For 7 crystals of three elements, band gaps were calculated with mBJ using VASP. The results are given below. The crystal structures were relaxed beforehand with r2SCAN. Mean atomic mass is listed for reference. It is determined by the formula and not by the calculations.

```
crystal   structure  mean atomic mass (u)  band gap (eV)
InTlS2         I222                  95.8           0.99
Hg2GeSe4        I-4                 112.8           1.23
MnCdSe2          Cm                  81.3           2.13
CdSnO3         Pnma                  55.8           2.77
Mg5TeSe4      I-4m2                  56.5           3.09
ZnBeSe2       I-42d                  58.1           3.73
MgGe2O5         P-1                  31.2           4.78
```

The largest band gap in the table belongs to MgGe2O5 (4.78 eV), the smallest to InTlS2 (0.99 eV). On the whole, band gap decreases as mean atomic mass increases. Entries with a higher mean atomic mass mostly show a smaller band gap. The tendency does not hold for ZnBeSe2 compared with CdSnO3. Although the mean atomic mass of ZnBeSe2 is higher (58.1 u against 55.8 u), its band gap, 3.73 eV, is larger than the 2.77 eV of CdSnO3.